The table lists the effective hole mass, lattice parameter c and shear modulus of 14 crystals of space group P31m that contain phosphorus, calculated with PBE in the unnamed code.

| crystal | hole mass (mₑ) | c (Å) | shear modulus (GPa) |
|---|---|---|---|
| Al3In3Sb2As3P | 0.1 | 7.0405 | 28.6 |
| Al3In3SbAs3P2 | 0.1 | 6.9160 | 31.0 |
| Al3In3SbAs2P3 | 0.1 | 6.9075 | 31.2 |
| GaIn5P6 | 0.1 | 6.8153 | 33.2 |
| Al2GaIn3As3P3 | 0.1 | 6.8137 | 33.3 |
| Al6As5P | 0.3 | 6.5972 | 39.7 |
| Ga5InAs3P3 | 0.1 | 6.6200 | 40.9 |
| Al5GaAs3P3 | 0.3 | 6.5171 | 42.3 |
| Al6AsP5 | 0.4 | 6.4233 | 44.2 |
| Al6As3P2N | 0.3 | 6.2671 | 46.4 |
| Ga6P5N | 0.2 | 6.1938 | 54.9 |
| Ga6PN5 | 0.4 | 5.4250 | 88.0 |
| GaB5P6 | 0.3 | 5.4836 | 127.1 |
| B6P5N | 0.4 | 5.1357 | 175.3 |

A higher shear modulus usually goes with a smaller lattice parameter c in this set. Ga5InAs3P3 and Al6As5P go the other way. Ga5InAs3P3 has the higher shear modulus, 40.9 GPa against 39.7 GPa, and still its lattice parameter c is larger, 6.6200 Å against 6.5972 Å.

Splitting the table, the 9 crystals that contain arsenic give a mean lattice parameter c of 6.6780 Å, the remaining ones 5.8107 Å. The lattice parameter c ranges from 5.1357 Å for B6P5N up to 7.0405 Å for Al3In3Sb2As3P.